**Calculated transverse speeds of sound of crystals that contain strontium**

The transverse speeds of sound of 8 crystals that contain strontium were computed at the PBEsol level with the unnamed plane-wave code. The table below gives the results. Unlike the other columns, the mean atomic mass came from the formula rather than from the calculations. The calculations gave no information on whether each crystal can actually be made. Some of them exist only on paper.

```
crystal             transverse speed of sound (km/s)  mean atomic mass (u)
SrPb3O4 (Pm-3m)                                2.165                 96.65
Ba4SrO5 (I4/m)                                 2.580                 71.69
SrAl3Ge3Pb2H3 (R3)                             1.591                 66.99
SrTaNO2 (Pmc2_1)                               3.429                 62.91
SrZrO2 (R3m)                                   2.729                 52.71
Sr2CuTeO6 (I4/m)                               2.824                 46.24
BaSrTiNbO6 (F-43m)                             4.173                 46.17
BaSrMn2O6 (Fm-3m)                              4.267                 43.08
```

In general, the transverse speed of sound was lower where the mean atomic mass was higher. SrPb3O4 (mean atomic mass 96.65 u, transverse speed of sound 2.165 km/s) and SrAl3Ge3Pb2H3 (mean atomic mass 66.99 u, transverse speed of sound 1.591 km/s) did not fit: the crystal with the higher mean atomic mass had the higher transverse speed of sound.